## Band gaps of crystals that contain selenium from calculation

Below are 9 crystals that contain selenium. Their band gaps come from mBJ calculations carried out in VASP. The structures used here had first been relaxed with PBEsol. The mean atomic mass was obtained from the chemical formula rather than from the calculations.

| crystal | structure | mean atomic mass (u) | band gap (eV) |
|---|---|---|---|
| NaAuSe | P4/nmm | 99.6 | 0.32 |
| Hg2Pb2Te2SeS | Pmm2 | 147.7 | 0.64 |
| NaFeSe2 | P4_12_12 | 59.2 | 0.92 |
| MgCdCu4Si2Se8 | Pm | 67.4 | 1.39 |
| ZnCdSe4 | P2_1/c | 82.3 | 1.54 |
| TaCu3Se3S | R3m | 80.1 | 1.83 |
| Zn2SeS | R3m | 60.4 | 3.03 |
| Na4SeS | P4/mmm | 33.8 | 4.57 |
| Li2H2SeO5 | P2_1 | 17.5 | 6.87 |

Crystals with a higher mean atomic mass mostly have a smaller band gap. TaCu3Se3S and NaFeSe2 go against this tendency: TaCu3Se3S has the higher mean atomic mass (80.1 u against 59.2 u), yet its band gap, 1.83 eV, is larger than that of NaFeSe2, 0.92 eV. The band gap ranges from 0.32 eV for NaAuSe to 6.87 eV for Li2H2SeO5.